Calculated densities of crystals of space group P6_3/mmc

Calculated values (PBE+D3(BJ), VASP 6.6.1) of the densities for 7 crystals of space group P6_3/mmc follow. Unlike the other columns, the mean atomic mass needs no calculation beyond the formula.

```
crystal  mean atomic mass (u)  density (g/cm³)
Na                         23            1.121
K                          39            0.938
Ca                         40            1.654
TiAs                       61            6.101
Y                          89            4.768
As2Te                      92            5.642
BaSn3                     123            6.602
```

Density ranges from 0.938 g/cm³ for K to 6.602 g/cm³ for BaSn3. Where the density is higher, the mean atomic mass is mostly higher too. An exception: Na, with density 1.121 g/cm³, has a mean atomic mass of 23 u, while K, with density 0.938 g/cm³, has 39 u. So Na has the higher density, but its mean atomic mass is lower. Although the atoms of K are heavier, it is less dense than Na, since each atom occupies more volume, 69.21 Å³ against 34.07 Å³.